Here are 12 phosphorus-doped crystals with their distance to the site's neighbours, substitution energy and change in volume per atom. Every value comes from an r2SCAN calculation run in the unnamed plane-wave code.

```json
[
  {"crystal": "TiBi2O5", "crystal structure": "Cmc2_1", "defect": "P-doped, cell of 32 atoms", "mean distance to neighbours (Å)": 2.35, "substitution energy (eV)": 5.607, "change in volume (%)": 4.37},
  {"crystal": "MgZn7O8", "crystal structure": "P3m1", "defect": "P-doped, cell of 48 atoms", "mean distance to neighbours (Å)": 2.26, "substitution energy (eV)": 5.023, "change in volume (%)": 2.45},
  {"crystal": "Nb4N5", "crystal structure": "I4/m", "defect": "P-doped, cell of 36 atoms", "mean distance to neighbours (Å)": 2.42, "substitution energy (eV)": 3.059, "change in volume (%)": 2.34},
  {"crystal": "PbO2", "crystal structure": "Pa-3", "defect": "P-doped, cell of 24 atoms", "mean distance to neighbours (Å)": 2.22, "substitution energy (eV)": 1.942, "change in volume (%)": 8.34},
  {"crystal": "In5AgSe4S4", "crystal structure": "P-42m", "defect": "P-doped, cell of 28 atoms", "mean distance to neighbours (Å)": 2.46, "substitution energy (eV)": 1.729, "change in volume (%)": -1.14},
  {"crystal": "Cd5Hg2Te6Se", "crystal structure": "Imm2", "defect": "P-doped, cell of 28 atoms", "mean distance to neighbours (Å)": 2.51, "substitution energy (eV)": 1.531, "change in volume (%)": -2.56},
  {"crystal": "CdCu2SnSe4", "crystal structure": "I-42m", "defect": "P-doped, cell of 32 atoms", "mean distance to neighbours (Å)": 2.36, "substitution energy (eV)": 0.982, "change in volume (%)": -0.97},
  {"crystal": "ThB2C", "crystal structure": "R-3m", "defect": "P-doped, cell of 24 atoms", "mean distance to neighbours (Å)": 1.69, "substitution energy (eV)": 0.944, "change in volume (%)": 2.71},
  {"crystal": "NbSi3C4", "crystal structure": "P3m1", "defect": "P-doped, cell of 32 atoms", "mean distance to neighbours (Å)": 2.33, "substitution energy (eV)": 0.812, "change in volume (%)": 2.46},
  {"crystal": "Sr2As", "crystal structure": "I4/mmm", "defect": "P-doped, cell of 30 atoms", "mean distance to neighbours (Å)": 3.35, "substitution energy (eV)": 0.310, "change in volume (%)": -0.53},
  {"crystal": "SiSn", "crystal structure": "Cm", "defect": "P-doped, cell of 32 atoms", "mean distance to neighbours (Å)": 2.59, "substitution energy (eV)": 0.270, "change in volume (%)": 0.05},
  {"crystal": "Ta2WMoC4", "crystal structure": "Amm2", "defect": "P-doped, cell of 24 atoms", "mean distance to neighbours (Å)": 2.37, "substitution energy (eV)": 0.010, "change in volume (%)": 3.33}
]
```

- Look down the table and a trend appears: crystals whose distance to the site's neighbours is larger usually have a change in volume per atom that is smaller.
- P-doped Ta2WMoC4 and P-doped MgZn7O8 go against this trend. P-doped Ta2WMoC4 has the larger distance to the site's neighbours (2.37 Å against 2.26 Å), yet its change in volume per atom is larger, at 3.33 % against 2.45 %.
- Of all the crystals here, P-doped Sr2As has the largest distance to the site's neighbours (3.35 Å) and P-doped ThB2C the smallest (1.69 Å).
- The distance to the site's neighbours barely differs between P-doped TiBi2O5 (2.35 Å) and P-doped CdCu2SnSe4 (2.36 Å), but the change in volume per atom clearly does, at 4.37 % and −0.97 %.
- Averaged over the 3 crystals that contain carbon, the distance to the site's neighbours is 2.13 Å. Averaged over all the others, it is 2.50 Å.